The table below lists the band gap, shear modulus and elastic constant C44 of 9 crystals that contain strontium, calculated with PBEsol in the unnamed plane-wave code.

```
crystal               band gap (eV)  shear modulus (GPa)  C44 (GPa)
Sr2MnSnO6 (P-3m1)              1.32                   29          8
SrMgGe (P-6m2)                 0.00                   23         20
Sr5Ta2Nb2O15 (P-3m1)           3.11                   53         31
SrSi2 (R-3m)                   0.00                   43         42
SrCuAgGe2 (I-4m2)              0.00                   39         43
Sr3NiO4 (Pm-3m)                0.00                   54         48
Sr2Ti2O5 (P4/mmm)              0.00                   81         68
BaSrHfSnO6 (P4/nmm)            2.56                  100         88
Sr2HfGeO6 (Fm-3m)              4.57                  108        103
```

The shear modulus was highest for Sr2HfGeO6 (108 GPa) and lowest for SrMgGe (23 GPa). In most cases, the crystals with the higher shear modulus also showed the higher elastic constant C44.

Comparing Sr5Ta2Nb2O15 with SrCuAgGe2 gave an exception. Sr5Ta2Nb2O15 had a higher shear modulus, 53 GPa against 39 GPa, and still an elastic constant C44 that was lower, 31 GPa against 43 GPa. We split the table into the 6 crystals that contain oxygen and the rest. Their mean shear moduli were 71 GPa and 35 GPa.